# Calculated volume per atom and density of crystals of space group Immm

Below are 16 crystals of space group Immm with their volume per atom and density. The values come from HISS calculations run in the unnamed code. The mean atomic mass is not a calculated result. It follows from the chemical formula.

\begin{tabular}{lrrr}
\hline
crystal & volume per atom (Å³) & density (g/cm³) & mean atomic mass (u) \\
\hline
Nb2PtSi2 & 14.986 & 9.69 & 87 \\
ZrTi2C3 & 10.931 & 5.65 & 37 \\
PtRh2 & 13.907 & 15.96 & 134 \\
Ti2VC3 & 9.377 & 5.39 & 30 \\
Ti2TaC3 & 10.240 & 8.45 & 52 \\
Lu2TaN3O & 13.040 & 10.71 & 84 \\
TaAl2N3O & 11.769 & 5.90 & 42 \\
HfTi2C3 & 10.780 & 7.97 & 52 \\
PtRu2 & 13.687 & 16.06 & 132 \\
Nb2CoSi2 & 13.671 & 7.31 & 60 \\
Y2TaN3O & 13.350 & 7.41 & 60 \\
La2TaN3O & 14.632 & 8.38 & 74 \\
HfVSn2O8 & 11.405 & 7.22 & 50 \\
Sc2TaN3O & 12.417 & 6.28 & 47 \\
Nb2NiSi2 & 13.856 & 7.21 & 60 \\
Nb2CuSi2 & 14.307 & 7.09 & 61 \\
\hline
\end{tabular}

The volume per atom ranges from 9.377 Å³ for Ti2VC3 to 14.986 Å³ for Nb2PtSi2. There is a broad trend in the table. A larger volume per atom tends to go with a higher mean atomic mass, though not in every case. Not every crystal fits. Nb2NiSi2 has the larger volume per atom (13.856 Å³, against 13.040 Å³ for Lu2TaN3O) but the lower mean atomic mass (60 u, against 84 u). The tendency also fails for TaAl2N3O and Ti2TaC3. With 11.769 Å³ against 10.240 Å³, TaAl2N3O has the larger volume per atom, but its mean atomic mass is lower: 42 u compared with 52 u for Ti2TaC3. In the series Sc2TaN3O 12.417 Å³, Y2TaN3O 13.350 Å³, La2TaN3O 14.632 Å³, only one element changes, moving down its group, and the volume per atom increases every time. With 13.907 Å³ and 13.856 Å³, PtRh2 and Nb2NiSi2 have almost equal volumes per atom. Their mean atomic masses, 134 u and 60 u, are clearly apart. Splitting the table helps here. The 4 crystals that contain carbon have a mean volume per atom of 10.332 Å³, the others one of 13.419 Å³.